Values of shear modulus and mean nearest-neighbour distance for a set of crystals that contain indium

Each row of the table is one of 8 crystals that contain indium. The shear modulus and mean nearest-neighbour distance are given for each. The calculations used PET-OMat-S and were run in UPET 0.3.1.

```
crystal      structure  shear modulus (GPa)  mean nearest-neighbour distance (Å)
InSb              Immm                25.00                                3.046
InTlAsCl          Fmmm                 8.17                                2.853
In5SbP4          I-4m2                26.46                                2.619
In4As2PN         P-42m                27.93                                2.406
Nb2InCoS2           Pm                55.46                                2.359
YSc6InN8          C2/m               130.93                                2.254
InFe3O6             R3                69.10                                2.011
Sc3Al3In2N8         Pm                61.10                                1.990
```

In this set, YSc6InN8 has the highest shear modulus: 130.93 GPa. InTlAsCl lies at the other end, with 8.17 GPa. A rough rule holds in this set. A higher shear modulus tends to come with a smaller mean nearest-neighbour distance. Treat it as a tendency only. Not every pair follows the trend. For YSc6InN8 the shear modulus is 130.93 GPa and the mean nearest-neighbour distance is 2.254 Å. For Sc3Al3In2N8 they are 61.10 GPa and 1.990 Å. So YSc6InN8 has the higher shear modulus, but its mean nearest-neighbour distance is larger. Look at the 3 crystals that contain nitrogen. On average their shear modulus is 73.32 GPa. For all the others it is 36.84 GPa.